### Results for crystals that contain tellurium: density, formation energy and mean nearest-neighbour distance

Calculated values of density, formation energy and mean nearest-neighbour distance are reported here for 10 crystals that contain tellurium. All calculations used PET-OMat-S as implemented in UPET.

| crystal | density (g/cm³) | formation energy (eV/atom) | mean nearest-neighbour distance (Å) |
|---|---|---|---|
| MoTe2 (Pnnm) | 7.98 | -0.077 | 2.70 |
| Zn8TeSe7 (R3m) | 5.13 | -0.671 | 2.49 |
| LuGa3Te4 (I422) | 7.04 | -0.390 | 2.94 |
| GeSnSb4Te8 (P2/m) | 6.54 | -0.020 | 3.02 |
| Mg3Te2Se (Immm) | 4.55 | -0.934 | 2.85 |
| Cu2HgSiTe4 (I-42m) | 6.25 | -0.118 | 2.62 |
| PdPtTe2 (P-3m1) | 10.42 | -0.305 | 2.82 |
| CdPbTe2 (Pmc2_1) | 5.79 | -0.351 | 2.93 |
| Sc2BeP2Te (P-6m2) | 3.30 | -0.801 | 2.37 |
| KNdTe2 (R-3m) | 4.76 | -1.427 | 3.29 |

Of all entries, GeSnSb4Te8 shows the highest formation energy (-0.020 eV/atom) and KNdTe2 the lowest (-1.427 eV/atom). Density and formation energy tend to move together here. Crystals with a higher density mostly show a higher formation energy. The tendency does not hold for PdPtTe2 compared with GeSnSb4Te8. With density values of 10.42 g/cm³ and 6.54 g/cm³, their formation energies are -0.305 eV/atom and -0.020 eV/atom, so the formation energy of PdPtTe2 is lower.